**Comparing electron affinity, band gap and ionisation energy in films with (100) faces that contain arsenic**

What the table holds is the electron affinity, band gap and ionisation energy of 8 films with (100) faces that contain arsenic, and every value comes from an LAK calculation run in VASP. Before any of these calculations, the crystal structures had been relaxed with PBEsol, which is another method.

| crystal | crystal structure | film | electron affinity (eV) | band gap (eV) | ionisation energy (eV) |
|---|---|---|---|---|---|
| Al6SbAs2P3(100) | C2 | 6.0 Å | 5.05 | 0.411 | 5.46 |
| GaInAs2(100) | Pmn2_1 | 6.2 Å | 4.47 | 0.755 | 5.22 |
| Al5Sb3As2(100) | I-4m2 | 8.5 Å | 4.00 | 1.100 | 5.10 |
| AlGa2Sb2As(100) | Imm2 | 8.5 Å | 3.95 | 0.899 | 4.85 |
| AlGa2SbAs2(100) | Imm2 | 8.3 Å | 3.88 | 1.126 | 5.01 |
| In3Sb2As(100) | I-4m2 | 9.1 Å | 3.78 | 1.002 | 4.78 |
| Al3BiAs2(100) | I-4m2 | 4.2 Å | 3.38 | 1.338 | 4.72 |
| NaMgAs(100) | P4/nmm | 10.9 Å | 3.07 | 1.319 | 4.39 |

On the whole, ionisation energy and electron affinity go up together, in the sense that crystals whose ionisation energy is higher mostly have a larger electron affinity. Not every pair fits. With 5.01 eV, AlGa2SbAs2(100) has a higher ionisation energy than AlGa2Sb2As(100) (4.85 eV), and still its electron affinity of 3.88 eV is smaller than that of AlGa2Sb2As(100), 3.95 eV. If we look down the electron affinity column, Al6SbAs2P3(100) has the largest electron affinity, 5.05 eV, while NaMgAs(100) has the smallest electron affinity, 3.07 eV.